## Lattice parameter a, effective hole mass and effective electron mass across crystals of space group Cmmm that contain oxygen

The table lists lattice parameter a, effective hole mass and effective electron mass for 10 crystals of space group Cmmm that contain oxygen, calculated at the SCAN level with VASP.

```
crystal,a (Å),hole mass (mₑ),electron mass (mₑ)
ScNbO4,6.6504,2.02,0.869
TiSiO4,6.2176,1.74,0.914
ZrGeO4,6.5323,1.69,0.390
HfSiO4,6.2951,1.67,0.561
ZrGe2SnO8,6.4942,1.56,0.321
HfGe2SnO8,6.4723,1.53,0.298
HfSi2SnO8,6.2935,1.52,0.409
Si2SnPbO8,6.3258,1.47,0.241
Si2GeSnO8,6.1252,1.34,0.321
LaNbO4,7.2213,1.31,0.815
```

LaNbO4 has the largest lattice parameter a (7.2213 Å), Si2GeSnO8 the smallest (6.1252 Å). The effective electron mass appears unrelated to the lattice parameter a within this set.

Similar lattice parameter a (6.2951 Å for HfSiO4, 6.3258 Å for Si2SnPbO8) does not imply similar effective electron mass here: 0.561 mₑ against 0.241 mₑ. Crystals that contain silicon (5 in total) average 6.2514 Å in lattice parameter a, the others 6.6741 Å.